The values in the table were not taken from experiment but calculated with LDA in FLEUR MaX-R8.1: they gave the densities of states near the Fermi level of 10 crystals that contain tellurium. Before these calculations, the crystal structures had been relaxed with rev-vdW-DF2. We obtained the mean atomic mass from the formula of each crystal, not from the calculations.

| crystal | DOS within 0.2 eV of the Fermi level (states/eV per atom) | mean atomic mass (u) |
|---|---|---|
| ReSnTe4 (P2/m) | 0.49 | 135.89 |
| TaSnTe4 (P-6m2) | 0.85 | 135.01 |
| TaMoTe4 (P-6m2) | 0.55 | 131.22 |
| MoSnTe4 (P2/m) | 0.67 | 120.84 |
| MoSnTe4 (P3m1) | 0.69 | 120.84 |
| TiMoTe4 (P-6m2) | 0.37 | 109.04 |
| SnTeSe (P3m1) | 0.56 | 108.43 |
| CoTe2 (CdI2 type) | 0.52 | 104.71 |
| TaMoTe2S2 (P-6m2) | 0.71 | 99.37 |
| MnNiTe2 (R3m) | 0.50 | 92.21 |

Knowing the density of states near the Fermi level of a crystal in this set did not tell us much about its mean atomic mass. Reading down the column, we found the highest density of states near the Fermi level for TaSnTe4 (0.85 states/eV per atom) and the lowest density of states near the Fermi level for TiMoTe4 (0.37 states/eV per atom).